Crystals that contain lithium, with calculated effective hole mass and band gap

The following values of effective hole mass and band gap were obtained by calculation for 11 crystals that contain lithium. All calculations used HSE06 as implemented in the unnamed plane-wave code.

```
crystal       structure  hole mass (mₑ)  band gap (eV)
Li3AlGa2O6        P-31m            1.16           6.44
LiScO2             R-3m            1.12           5.34
Li2GaInS4           I-4            0.69           3.69
LiInS2            I-42d            0.72           3.30
LiGaSe2           I-42d            0.47           3.16
LiInSeS      I2_12_12_1            0.53           2.93
LiCdAgSiS4          I-4            1.08           2.84
LiGa2AgSe4          I-4            0.48           2.30
Li3VTe4           P-43m            1.06           1.84
LiGa3As2Se2       P-4m2            0.29           1.62
Li2HgPbTe4        I-42m            0.22           0.64
```

The data show that a larger band gap is usually found alongside a larger effective hole mass. Li3VTe4 and LiGaSe2 do not follow the tendency. The effective hole mass is 1.06 mₑ for Li3VTe4 and 0.47 mₑ for LiGaSe2, so larger for Li3VTe4, while the band gap of Li3VTe4 (1.84 eV) is smaller than that of LiGaSe2 (3.16 eV). The tendency is broken by LiCdAgSiS4 and Li2GaInS4 as well. The effective hole mass is larger for LiCdAgSiS4 (1.08 mₑ) than for Li2GaInS4 (0.69 mₑ), while the band gap of LiCdAgSiS4 (2.84 eV) is smaller than the band gap of Li2GaInS4 (3.69 eV). Of all entries, Li3AlGa2O6 has the largest band gap (6.44 eV) and Li2HgPbTe4 the smallest (0.64 eV).

Not all of these crystals are known to be obtainable. Such calculations cannot decide this, and some exist only in calculation.